Below are the distance to the site's neighbours and change in volume per atom of 11 point defects in crystals that contain cadmium, each calculated with PBEsol using the unnamed code.

| crystal | crystal structure | defect | mean distance to neighbours (Å) | change in volume (%) |
|---|---|---|---|---|
| Cd3Hg2SeS4 | I-4m2 | Zn-doped, cell of 30 atoms | 2.3442 | -1.64 |
| Cd5Se2S3 | R3m | 25% Sb | 2.8035 | 1.50 |
| CdPb4Te5 | I4/m | I-doped, cell of 40 atoms | 3.3382 | 0.55 |
| MgCd5Te6 | P3m1 | Cu-doped, cell of 36 atoms | 2.5677 | -1.99 |
| CdSe | wurtzite | 4.17% Zn | 2.4660 | -0.97 |
| CdSiAs2 | I-42d | 25% Ga | 2.5187 | -0.90 |
| GaCdSbS | R3m | Hg-doped, cell of 28 atoms | 2.6760 | 1.02 |
| Ti2MnCdO6 | Pc | Al-doped, cell of 40 atoms | 2.2258 | -2.02 |
| CdAg2GeTe4 | I-42m | Sb-doped, cell of 32 atoms | 2.8484 | 1.75 |
| CdO | P4_2/mnm | In-doped, cell of 32 atoms | 2.0837 | 0.07 |
| HgCdTe2 | Cm | In-doped, cell of 36 atoms | 2.8438 | 0.80 |

On the whole, the distance to the site's neighbours follows the change in volume per atom: a larger change in volume per atom mostly comes with a larger distance to the site's neighbours. I note an exception in In-doped CdO and Cu-doped MgCd5Te6. The change in volume per atom is 0.07 % for In-doped CdO and -1.99 % for Cu-doped MgCd5Te6, and the distance to the site's neighbours is 2.0837 Å and 2.5677 Å, so the distance to the site's neighbours of In-doped CdO is smaller. A second exception: Cd5Se2S3 with 25% Sb has the larger change in volume per atom (1.50 % against 0.55 % for I-doped CdPb4Te5), yet its distance to the site's neighbours is smaller (2.8035 Å against 3.3382 Å). I find the largest distance to the site's neighbours for I-doped CdPb4Te5 (3.3382 Å) and the smallest for In-doped CdO (2.0837 Å). Averaged over the 4 crystals that contain tellurium, the distance to the site's neighbours is 2.8995 Å, against 2.4454 Å for the rest.